With r2SCAN in VASP, the distance to the site's neighbours, change in volume per atom, maximum gap near the Fermi level and substitution energy were calculated for 10 antimony-doped crystals. The results are listed in the table.

```
crystal     crystal structure                      defect  mean distance to neighbours (Å)  change in volume (%)  max. gap near the Fermi level (eV)  substitution energy (eV)
Si3Sn                     R3m  Sb-doped, cell of 28 atoms                             2.58                  −0.4                                0.39                       0.6
Ga7Te10                   R32  Sb-doped, cell of 34 atoms                             2.64                  −0.1                                1.19                       1.1
AlGa3P4                 P-4m2  Sb-doped, cell of 32 atoms                             2.55                   2.3                                1.56                       1.1
SiGe                     P3m1  Sb-doped, cell of 24 atoms                             2.60                   2.0                                0.68                       1.2
Si5Ge9                    R3m  Sb-doped, cell of 42 atoms                             2.62                   1.5                                0.67                       1.2
CdS2                     Pa-3  Sb-doped, cell of 24 atoms                             2.41                   3.0                                1.07                       1.5
Pb5Se4S                  R-3m  Sb-doped, cell of 30 atoms                             2.94                  −0.7                                0.46                       1.8
Si5Ge2SnC4                 R3  Sb-doped, cell of 24 atoms                             2.50                   3.6                                0.39                       1.9
Zn2CdS3                  P3m1  Sb-doped, cell of 24 atoms                             2.70                   1.2                                1.33                       3.2
Si7SnC8                 F-43m  Sb-doped, cell of 32 atoms                             2.10                   2.6                                1.78                       4.0
```

At the top of the range in change in volume per atom stands Sb-doped Si5Ge2SnC4, with 3.6 %. At the bottom stands Sb-doped Pb5Se4S, with −0.7 %. When the crystals are compared, a larger distance to the site's neighbours is usually matched by a smaller change in volume per atom.

Sb-doped Si5Ge9 is an exception. Its distance to the site's neighbours is larger than that of Sb-doped Si3Sn (2.62 Å against 2.58 Å). Yet its change in volume per atom, 1.5 %, is larger than that of Sb-doped Si3Sn, −0.4 %. Sb-doped Si5Ge2SnC4 and Sb-doped Si7SnC8 form a further exception. Distance to the site's neighbours: 2.50 Å for Sb-doped Si5Ge2SnC4, 2.10 Å for Sb-doped Si7SnC8. So the larger distance to the site's neighbours belongs to Sb-doped Si5Ge2SnC4. Change in volume per atom: 3.6 % for Sb-doped Si5Ge2SnC4, 2.6 % for Sb-doped Si7SnC8. Against the tendency, the change in volume per atom of Sb-doped Si5Ge2SnC4 is larger. Compare Sb-doped Si3Sn and Sb-doped SiGe. Their distance to the site's neighbours is close (2.58 Å, 2.60 Å). Their change in volume per atom clearly differs (−0.4 %, 2.0 %).

The defects carry no charge. Energies are stated for exchange of atoms with the pure elements.